### Calculated minimum direct gaps for a set of crystals of three elements

This screening covered 14 crystals of three elements. Their minimum direct gaps were computed with r2SCAN+rVV10 in VASP and are collected in the table. All calculations start from structures previously relaxed with PBEsol. The mean atomic mass depends only on the formula, so it is not a result of the calculations.

```
crystal,mean atomic mass (u),minimum direct gap (eV)
YTaO4 (P2/c),56,4.897
Al5GaN6 (P3m1),24,3.977
Al2GaN3 (P6_3mc),28,3.698
Zr3Si3N8 (R3),34,2.894
YAlN2 (P3m1),36,2.802
HfTiO4 (R-3m),48,2.252
BaHfS3 (P3m1),82,1.959
CdZnS2 (P3m1),60,1.808
LuAl3C3 (P6_3/mmc),42,1.620
CaZn2P2 (P-3m1),47,1.471
ZnCdSe2 (P3m1),84,1.190
LiSbTe2 (P-3m1),96,0.975
In4N3Cl3 (Cm),61,0.599
Ca3PbO (Pm-3m),69,0.153
```

Of all the crystals in the table, YTaO4 has the largest minimum direct gap (4.897 eV) and Ca3PbO has the smallest minimum direct gap (0.153 eV). On the whole, the larger the minimum direct gap, the lower the mean atomic mass. YTaO4 goes against the trend when set beside YAlN2. Its minimum direct gap is larger, 4.897 eV against 2.802 eV, while its mean atomic mass is higher, 56 u against 36 u.